**On the band gap, electron affinity and ionisation energy of films that contain scandium**

Using CP2K 2026.2 with LDA, the band gap, electron affinity and ionisation energy were computed for 8 films that contain scandium. The table below summarises the results. Prior to these calculations, PBEsol had been used to relax the crystal structures.

```
crystal,crystal structure,film,band gap (eV),electron affinity (eV),ionisation energy (eV)
Sc2GaInN4(110),P4/mmm,4.5 Å,0.181,4.2,4.34
Sc3AlN4(100),I4/mmm,11.0 Å,0.331,3.7,4.00
Sc2InN3(001),Immm,19.2 Å,0.412,3.7,4.09
Sc2SeSO(11-20),P6_3mc,3.6 Å,1.829,4.2,6.05
NaScSi2O6(001),C2/c,5.1 Å,2.582,3.6,6.18
La2ScInO6(010),P2_1/c,5.7 Å,2.860,2.4,5.23
YScO3(11-20),R3c,5.5 Å,3.337,3.0,6.32
ScAlO3(11-20),R3c,7.6 Å,3.617,3.3,6.89
```

Of the crystals in the table, ScAlO3(11-20) had the largest band gap, at 3.617 eV, and Sc2GaInN4(110) the smallest, at 0.181 eV. On the whole, where the band gap was larger, the ionisation energy was higher too.

One exception was Sc3AlN4(100), whose band gap of 0.331 eV was larger than the 0.181 eV of Sc2GaInN4(110), while its ionisation energy, 4.00 eV, was lower than that of Sc2GaInN4(110), 4.34 eV. A mean band gap of 2.845 eV was found for the 5 crystals that contain oxygen, against 0.308 eV for the rest.